The surface energy and mean nearest-neighbour distance of 9 films with (11-20) faces were computed with PET-MAD-S 1.6 in UPET 0.3.1. The table collects the results.

```
crystal	crystal structure	film	surface energy (J/m²)	mean nearest-neighbour distance (Å)
Sb(11-20)	R-3m	17.5 Å	0.6	2.86
AlCuAg(11-20)	R3m	5.7 Å	1.2	2.50
GaAlAs2(11-20)	R3m	4.0 Å	0.6	2.40
Zn2PI(11-20)	R3m	6.0 Å	0.4	2.35
Al4AsP3(11-20)	R3m	3.9 Å	0.8	2.30
Si3Ge2C(11-20)	P3m1	3.6 Å	0.6	2.11
W2MoN3(11-20)	P-6m2	5.7 Å	2.0	2.08
Ta2CN(11-20)	P3m1	4.8 Å	1.8	2.02
NbSiC2(11-20)	R3m	4.8 Å	2.1	1.88
```

There is a tendency for the mean nearest-neighbour distance to decrease as the surface energy increases. Compare AlCuAg(11-20) and Si3Ge2C(11-20). The surface energy is 1.2 J/m² for AlCuAg(11-20) and 0.6 J/m² for Si3Ge2C(11-20). The mean nearest-neighbour distance of AlCuAg(11-20), 2.50 Å, is nevertheless larger than that of Si3Ge2C(11-20), 2.11 Å. The surface energy is highest for NbSiC2(11-20) and lowest for Zn2PI(11-20).